Calculated estimated Vickers hardness and Debye temperature for crystals of space group Cm

Below are estimated Vickers hardness and Debye temperature of 8 crystals of space group Cm. They come from PET-MAD-S 1.6 calculations run in UPET 0.3.1.

| crystal | estimated Vickers hardness (GPa) | elastic Debye temperature (K) |
|---|---|---|
| Al3GaB2P6 | 10.23 | 619.30 |
| AlInP2 | 5.69 | 373.15 |
| Ga3In2P5 | 6.31 | 361.29 |
| Al5Sb2As2P | 5.37 | 349.59 |
| AlGaSbP | 5.58 | 336.67 |
| Ga6Sb4AsP | 5.26 | 283.84 |
| In5As2P3 | 4.15 | 259.13 |
| Al3GaInSb5 | 3.84 | 245.08 |

For the Debye temperature, Al3GaInSb5 marks the low end of the table and Al3GaB2P6 the high end. As a tendency, a higher estimated Vickers hardness goes with a higher Debye temperature. One exception involves Ga3In2P5 and AlInP2. Of the two, Ga3In2P5 has the higher estimated Vickers hardness, 6.31 GPa to 5.69 GPa. Its Debye temperature, at 361.29 K, is lower than the 373.15 K of AlInP2. The mean Debye temperature is 303.80 K among the 4 crystals that contain antimony. It is 403.22 K among the others.